Crystals of space group P1 that contain oxygen and their calculated volume per atom and effective electron mass

The entries in the table are the volume per atom and effective electron mass of 16 crystals of space group P1 that contain oxygen, computed with PBE in VASP 6.6.1.

```
crystal,volume per atom (Å³),electron mass (mₑ)
Bi6Sb2AsPCl2O8,19.4,0.35
Cs4Na3LiSi2O8,18.3,0.42
Cs2NaLiSiO4,18.0,0.44
Cs4NaLi3Si2O8,17.5,0.45
SiGe3N4O2,13.7,0.37
In4AsPO10,13.6,0.56
AlInAg2O4,13.3,0.36
Zr2N2O,13.0,0.96
AlInP6O18,13.0,0.73
Li2Sc2SiGe3O12,12.3,0.58
TaNbSb2O10,12.2,0.68
NaLiCuW2O8,12.0,1.31
ScAlGa4In2O12,11.9,0.25
Li2Ga2SiGe3O12,11.3,0.37
Al5GaIn2O12,11.1,0.31
ScAl5WO12,9.8,3.20
```

Knowing the volume per atom of a crystal in this table tells us little about its effective electron mass. Of the crystals listed, Bi6Sb2AsPCl2O8 has the largest volume per atom, 19.4 Å³, and ScAl5WO12 the smallest, 9.8 Å³.

These results say nothing about whether all of the crystals can be made. A number of them exist only on paper.